**Table of density and volume per atom, crystals of space group Immm**

This table covers 14 crystals of space group Immm. The columns give density and volume per atom, calculated with PBE in the unnamed plane-wave code. The mean atomic mass comes from the formula, not from the calculations.

```
crystal    density (g/cm³)  volume per atom (Å³)  mean atomic mass (u)
Ca                    1.57                 42.35                  40.1
K2ZrO2                2.06                 32.47                  40.3
Na4BI                 2.16                 29.40                  38.3
SiC2                  2.34                 12.34                  17.4
NaB5                  2.48                  8.61                  12.8
AlGa2As3              4.75                 22.78                  65.2
As2O                  4.78                 19.19                  55.3
Zr2S                  5.96                 19.92                  71.5
La2AlCo2C             6.27                 19.18                  72.4
Ti2RuC3               6.44                 10.01                  38.8
GeSn3O8               6.49                 11.87                  46.4
Sn                    7.03                 28.05                 118.7
Be2Tl                 7.65                 16.09                  74.1
Ag                   10.01                 17.90                 107.9
```

Ag has the highest density in the table, 10.01 g/cm³. The lowest density belongs to Ca, with 1.57 g/cm³. Where the density is higher, the mean atomic mass is mostly higher too. NaB5 and Ca break the trend. The density is higher for NaB5 (2.48 g/cm³) than for Ca (1.57 g/cm³). The mean atomic mass is lower for NaB5 (12.8 u) than for Ca (40.1 u). Volume per atom: 42.35 Å³ for Ca, 8.61 Å³ for NaB5. This difference outweighs the heavier atoms of Ca. So Ca is less dense. Density is mean atomic mass over volume per atom. A further exception follows. Ti2RuC3 has a higher density than AlGa2As3 (6.44 g/cm³ against 4.75 g/cm³). Its mean atomic mass is lower (38.8 u against 65.2 u). AlGa2As3 is less dense than Ti2RuC3 although its atoms are heavier. They take up more room (22.78 Å³ per atom against 10.01 Å³). That is the whole reason, since density is mean atomic mass over volume per atom.